**Calculated mean nearest-neighbour distance, density of states near the Fermi level and density for crystals of three elements**

The table gives mean nearest-neighbour distance, density of states near the Fermi level and density of 9 crystals of three elements. These are calculated values, obtained with PBEsol in VASP 6.6.1. Mean atomic mass comes from the chemical formula, not from the calculations.

| crystal | mean atomic mass (u) | mean nearest-neighbour distance (Å) | DOS within 0.2 eV of the Fermi level (states/eV per atom) | density (g/cm³) |
|---|---|---|---|---|
| Ga3AsP2 (P-3m1) | 57.7 | 2.54 | 0.439 | 5.57 |
| Fe6NiPt (P-6m2) | 73.6 | 2.41 | 1.517 | 11.32 |
| TiTa2N3 (P-6) | 75.3 | 2.06 | 0.241 | 11.48 |
| Ga3BiP2 (P3m1) | 80.0 | 2.41 | 0.166 | 5.63 |
| TaW2N3 (P-3m1) | 98.4 | 2.18 | 0.479 | 16.08 |
| RbLaAs (Imm2) | 99.8 | 3.11 | 0.728 | 5.16 |
| Cu2AuSn (Pmmn) | 110.7 | 2.69 | 0.255 | 11.93 |
| InCd2Ag (F-43m) | 111.9 | 3.00 | 0.370 | 8.93 |
| NiPt5Si3 (Amm2) | 124.3 | 2.39 | 0.219 | 14.79 |

The trend is negative. Crystals whose density is higher usually show a smaller mean nearest-neighbour distance. An exception: Cu2AuSn has a higher density than Ga3BiP2 (11.93 g/cm³, 5.63 g/cm³), but a larger mean nearest-neighbour distance (2.69 Å, 2.41 Å).

InCd2Ag and Ga3AsP2 are another exception. InCd2Ag has the higher density (8.93 g/cm³ against 5.57 g/cm³), but its mean nearest-neighbour distance is larger (3.00 Å against 2.54 Å). The mean nearest-neighbour distance of RbLaAs is the largest in the set (3.11 Å). The mean nearest-neighbour distance of TiTa2N3 is the smallest (2.06 Å).